The minimum direct gaps of crystals of three elements from calculation

Below are the minimum direct gaps of 13 crystals of three elements. They were calculated, not measured. The method was PBE+rVV10L, and the program was VASP. Each crystal structure was first relaxed with PBE. The present values were calculated afterwards. The column of mean atomic mass was not calculated. It is derived from each formula.

| crystal | structure | minimum direct gap (eV) | mean atomic mass (u) |
|---|---|---|---|
| Ge3Sn2Te5 | C2/m | 0.2 | 109 |
| Ge2SnTe3 | I4/mmm | 0.2 | 108 |
| ScAuGe | half-Heusler | 0.6 | 105 |
| Nb2Pd3Se8 | Pbam | 0.7 | 87 |
| LuTaO4 | P2/c | 4.5 | 70 |
| Mn2SbCl | P-6m2 | 0.5 | 67 |
| Zn2CdS3 | I-4m2 | 1.5 | 57 |
| Mn2AsCl | P-6m2 | 0.8 | 55 |
| GaInN2 | R-3m | 0.5 | 53 |
| CaClF | P4/nmm | 5.7 | 32 |
| AlGaO3 | Cm | 3.1 | 29 |
| Si3GeO8 | Fmm2 | 4.3 | 24 |
| Si3CO8 | Fmm2 | 5.1 | 19 |

The 4 crystals that contain oxygen have a mean minimum direct gap of 4.2 eV. The others have a mean of 1.2 eV. The mean atomic mass and the minimum direct gap tend to move in opposite directions. This holds for most entries. LuTaO4 and GaInN2 go against this tendency. LuTaO4 has the higher mean atomic mass, 70 u against 53 u. Yet its minimum direct gap is larger, 4.5 eV against 0.5 eV.